Distance to the site's neighbours and substitution energy of point defects in crystals that contain tellurium

Here are the calculated distance to the site's neighbours and substitution energy of 12 point defects in crystals that contain tellurium. Method: MACE-MPA-0, run in MACE 0.3.16.

| crystal | crystal structure | defect | mean distance to neighbours (Å) | substitution energy (eV) |
|---|---|---|---|---|
| Mg3TeO6 | R-3 | N-doped, cell of 40 atoms | 2.0802 | 5.2 |
| TiPtTe2Se2 | – | Bi-doped, sheet, cell of 24 atoms | 3.0065 | 1.1 |
| Cu2HgSnTe4 | I-42m | Sb-doped, cell of 32 atoms | 2.9402 | 0.7 |
| Sc6TeO12 | R-3 | Ti-doped, cell of 38 atoms | 2.0281 | 0.7 |
| Sc2Ge3Te3Se3 | C2/m | As-doped, cell of 33 atoms | 2.7552 | 0.7 |
| ZnHgTeSe | R3m | Ga-doped, cell of 28 atoms | 2.8667 | 0.5 |
| WTeSe | – | P-doped, sheet, cell of 36 atoms | 2.4112 | 0.4 |
| GeTe | R3m | Be-doped, cell of 32 atoms | 2.9644 | 0.3 |
| BiSbTe2S | – | Pb-doped, sheet, cell of 20 atoms | 3.0925 | 0.0 |
| BiSbTe3 | – | Cd-doped, sheet, cell of 20 atoms | 3.1285 | -0.1 |
| Sn3Te2Se | P-3m1 | Br-doped, cell of 24 atoms | 3.1954 | -0.2 |
| Sb4Te3S3 | – | Br-doped, sheet, cell of 20 atoms | 3.2013 | -0.6 |

Where the distance to the site's neighbours is larger, the substitution energy is usually lower. Bi-doped TiPtTe2Se2 and P-doped WTeSe break the trend. With 3.0065 Å, the distance to the site's neighbours of Bi-doped TiPtTe2Se2 is larger than the 2.4112 Å of P-doped WTeSe. The substitution energy of Bi-doped TiPtTe2Se2 is higher, though: 1.1 eV against 0.4 eV. Across the table, the distance to the site's neighbours ranges from 2.0281 Å for Ti-doped Sc6TeO12 to 3.2013 Å for Br-doped Sb4Te3S3. Each defect is neutral. The energies assume atoms are exchanged with the pure elements.